Below: density, shear modulus and longitudinal speed of sound for 6 crystals that contain hafnium, as calculated with PBE in VASP 6.6.1.

\begin{tabular}{lrrrr}
\hline
crystal & structure & density (g/cm³) & shear modulus (GPa) & longitudinal speed of sound (km/s) \\
\hline
ZrHfGe2O8 & C222 & 5.906 & 56.7 & 6.435 \\
HfSiGeSnO8 & Pmmm & 6.650 & 101.9 & 7.125 \\
SrCaHf2O6 & Cmmm & 7.104 & 98.4 & 6.346 \\
Zr2HfSnO8 & P-42m & 7.375 & 44.3 & 6.055 \\
HfVSi2 & Pmmm & 7.736 & 56.6 & 5.264 \\
Hf2CO & R-3m & 12.994 & 113.1 & 5.248 \\
\hline
\end{tabular}

Of the crystals in the table, Hf2CO had the highest density (12.994 g/cm³) and ZrHfGe2O8 the lowest density (5.906 g/cm³). In most cases, a crystal with a higher density showed a lower longitudinal speed of sound. One case ran the other way: HfSiGeSnO8, with the higher density (6.650 g/cm³ against 5.906 g/cm³ for ZrHfGe2O8), had a longitudinal speed of sound of 7.125 km/s, higher than the 6.435 km/s of ZrHfGe2O8.